# Computed maximum atomic spin moments for crystals that contain oxygen

The table lists the maximum atomic spin moments of 8 crystals that contain oxygen, calculated with r2SCAN in VASP 6.6.1. A relaxation with PBE+U precedes these calculations and supplies the crystal structures. Unlike the other columns, the mean atomic mass requires no calculation beyond the formula.

| crystal | structure | mean atomic mass (u) | max. spin moment of an atom (μB) |
|---|---|---|---|
| CaCr3Co4O12 | Im-3 | 31.2 | 2.95 |
| Mn2Ge2O7 | C2/m | 33.4 | 3.79 |
| Ca2CrSbO6 | P2_1/m | 35.0 | 2.83 |
| SrCo2Ge2O8 | P1 | 36.8 | 3.00 |
| NiAg3B3O7 | P-1 | 37.6 | 1.70 |
| Ca3LuNiO6 | R-3c | 40.9 | 0.99 |
| RbNi2O3 | P-1 | 41.8 | 1.07 |
| LuNi2O4 | C2/m | 50.9 | 1.58 |

The table shows a tendency for the maximum atomic spin moment to decrease as the mean atomic mass increases. Counter to this tendency, the maximum atomic spin moment of LuNi2O4 (1.58 μB) is larger than that of Ca3LuNiO6 (0.99 μB), even though the mean atomic mass of LuNi2O4 is higher (50.9 u vs 40.9 u).